The following table gives the calculated maximum atomic spin moment and maximum gap near the Fermi level of 11 point defects in crystals that contain oxygen. The calculations were carried out with AM05 in SIESTA. The crystal structures had been relaxed beforehand with PBEsol.

```json
[
  {"crystal": "LaAlO3", "crystal structure": "R-3c", "defect": "Cd-doped, cell of 40 atoms", "max. spin moment of an atom (μB)": 0.11, "max. gap near the Fermi level (eV)": 4.10},
  {"crystal": "ZrHfSi2O8", "crystal structure": "I-4m2", "defect": "Sb-doped, cell of 36 atoms", "max. spin moment of an atom (μB)": 0.34, "max. gap near the Fermi level (eV)": 1.98},
  {"crystal": "YNbSi2O8", "crystal structure": "I-4", "defect": "F-doped, cell of 24 atoms", "max. spin moment of an atom (μB)": 0.52, "max. gap near the Fermi level (eV)": 2.67},
  {"crystal": "ZrHf2TiO8", "crystal structure": "Pm", "defect": "6.25% N", "max. spin moment of an atom (μB)": 0.52, "max. gap near the Fermi level (eV)": 1.70},
  {"crystal": "ScZnAlO4", "crystal structure": "R3m", "defect": "Cu-doped, −3% biaxial strain in the (0001) plane, cell of 28 atoms", "max. spin moment of an atom (μB)": 0.55, "max. gap near the Fermi level (eV)": 2.53},
  {"crystal": "ZrHfO4", "crystal structure": "P-4m2", "defect": "Hf vacancy, cell of 23 atoms", "max. spin moment of an atom (μB)": 0.66, "max. gap near the Fermi level (eV)": 3.08},
  {"crystal": "HfSiO4", "crystal structure": "F-43m", "defect": "Si vacancy, cell of 23 atoms", "max. spin moment of an atom (μB)": 1.15, "max. gap near the Fermi level (eV)": 3.44},
  {"crystal": "TiNiO3", "crystal structure": "R-3", "defect": "Ta-doped, cell of 40 atoms", "max. spin moment of an atom (μB)": 1.44, "max. gap near the Fermi level (eV)": 0.53},
  {"crystal": "FeH2SO5", "crystal structure": "C2/c", "defect": "O vacancy (next to 2 H), cell of 35 atoms", "max. spin moment of an atom (μB)": 3.61, "max. gap near the Fermi level (eV)": 1.05},
  {"crystal": "MgZnO2", "crystal structure": "Pmn2_1", "defect": "Mn-doped, cell of 32 atoms", "max. spin moment of an atom (μB)": 4.38, "max. gap near the Fermi level (eV)": 0.89},
  {"crystal": "MnCr2O4", "crystal structure": "spinel", "defect": "O vacancy (site 2 of 2), cell of 27 atoms", "max. spin moment of an atom (μB)": 4.41, "max. gap near the Fermi level (eV)": 0.47}
]
```

As a rule, though not without exceptions, the crystals with the larger maximum gaps near the Fermi level are those with the smaller maximum atomic spin moments. An exception is provided by the Si vacancy in HfSiO4 and Sb-doped ZrHfSi2O8. The maximum gap near the Fermi level is larger for the Si vacancy in HfSiO4, at 3.44 eV compared with 1.98 eV, yet the maximum atomic spin moment of the Si vacancy in HfSiO4 is larger, at 1.15 μB compared with 0.34 μB. When the 3 crystals that contain zirconium are taken separately, their maximum atomic spin moments average 0.51 μB. The other crystals average 2.02 μB. At one end of the range lies the O vacancy in MnCr2O4, with a maximum atomic spin moment of 4.41 μB, and at the other end lies Cd-doped LaAlO3, with a maximum atomic spin moment of 0.11 μB.